The table below lists the maximum gap near the Fermi level and maximum atomic spin moment of 7 point defects in crystals that contain oxygen, as calculated with vdW-DF2 in VASP. All structures had first been relaxed with r2SCAN, and the calculations were then done on them.

```
crystal,crystal structure,defect,max. gap near the Fermi level (eV),max. spin moment of an atom (μB)
Ba3MoO6,C2/m,"P-doped, cell of 30 atoms",0.78,0.32
LaGaSe2O,Pca2_1,"Ge-doped, cell of 40 atoms",1.00,0.16
AlAgO2,R-3m,"Hg-doped, cell of 28 atoms",1.24,0.14
LuVO4,I4_1/a,"Ti-doped, cell of 24 atoms",2.42,0.13
KZn2BBr2O3,R32,"Sb-doped, cell of 63 atoms",2.56,0.28
LiTaO3,R3c,"Nb-doped, cell of 40 atoms",2.62,1.03
SiO2,C2/c,"Bi-doped, cell of 24 atoms",4.11,0.22
```

Of all the crystals listed, Nb-doped LiTaO3 has the largest maximum atomic spin moment (1.03 μB) and Ti-doped LuVO4 the smallest (0.13 μB). There is no obvious connection here between maximum gap near the Fermi level and maximum atomic spin moment.